### Computed effective electron mass and band gap of crystals that contain zinc

For 9 crystals that contain zinc, the table gives the effective electron mass and band gap, as calculated with PBE in SIESTA 5.4.2. Structures: relaxed with PBEsol before these calculations. No calculation is needed for the mean atomic mass, which follows from the formula.

\begin{tabular}{lrrrr}
\hline
crystal & structure & electron mass (mₑ) & band gap (eV) & mean atomic mass (u) \\
\hline
Ca2Hf4ZnSnO12 & Immm & 0.73 & 3.249 & 58.5 \\
MgZn2CdS4 & P3m1 & 0.19 & 2.110 & 49.5 \\
ZnCdGe2O6 & R3 & 0.21 & 1.956 & 41.9 \\
ZnIn2S4 & spinel & 0.13 & 1.500 & 60.5 \\
Mg6ZnCdO8 & P4/mmm & 0.27 & 1.411 & 28.2 \\
Zn5TeSe3S & Imm2 & 0.12 & 1.344 & 72.3 \\
Zn2Cd3TeSeS3 & P1 & 0.12 & 1.079 & 77.1 \\
ZnIn2Se4 & Aem2 & 0.11 & 1.055 & 87.3 \\
ZnCdGePbO6 & R3 & 0.14 & 0.583 & 55.4 \\
\hline
\end{tabular}

The mean atomic mass tends to be lower where the effective electron mass is larger. Counterexample: Ca2Hf4ZnSnO12 and MgZn2CdS4. Effective electron mass: 0.73 mₑ and 0.19 mₑ. Mean atomic mass: 58.5 u and 49.5 u. So Ca2Hf4ZnSnO12 has the larger effective electron mass and yet the higher mean atomic mass. Mean effective electron mass: 0.34 mₑ for the 4 crystals that contain oxygen, 0.13 mₑ for the rest. Effective electron mass: maximum 0.73 mₑ (Ca2Hf4ZnSnO12), minimum 0.11 mₑ (ZnIn2Se4).